The values below are calculated, not measured. They give the formation energy, maximum atomic spin moment and density of states near the Fermi level of 6 crystals that contain aluminium, from PBE runs in Quantum ESPRESSO 7.5.

\begin{tabular}{lrrr}
\hline
crystal & formation energy (eV/atom) & max. spin moment of an atom (μB) & DOS within 0.2 eV of the Fermi level (states/eV per atom) \\
\hline
MnAlAu2 (Heusler) & -0.263 & 3.814 & 0.4 \\
MnAl3Ni4 (Im-3m) & -0.502 & 3.245 & 0.6 \\
AlFe2Co3 (P4/mmm) & -0.225 & 2.840 & 0.4 \\
Zr2TiAl (Heusler) & -0.165 & 1.240 & 1.2 \\
AlCo6W (P-6m2) & -0.071 & 1.076 & 1.1 \\
TiAl2Co (R-3m) & -0.163 & 0.884 & 1.1 \\
\hline
\end{tabular}

In most cases, a crystal with a larger maximum atomic spin moment has a lower density of states near the Fermi level. This is a tendency, not a law. Compare Zr2TiAl and TiAl2Co: maximum atomic spin moment 1.240 μB and 0.884 μB, density of states near the Fermi level 1.2 states/eV per atom and 1.1 states/eV per atom. Here the crystal with the larger maximum atomic spin moment has the higher density of states near the Fermi level, against the trend.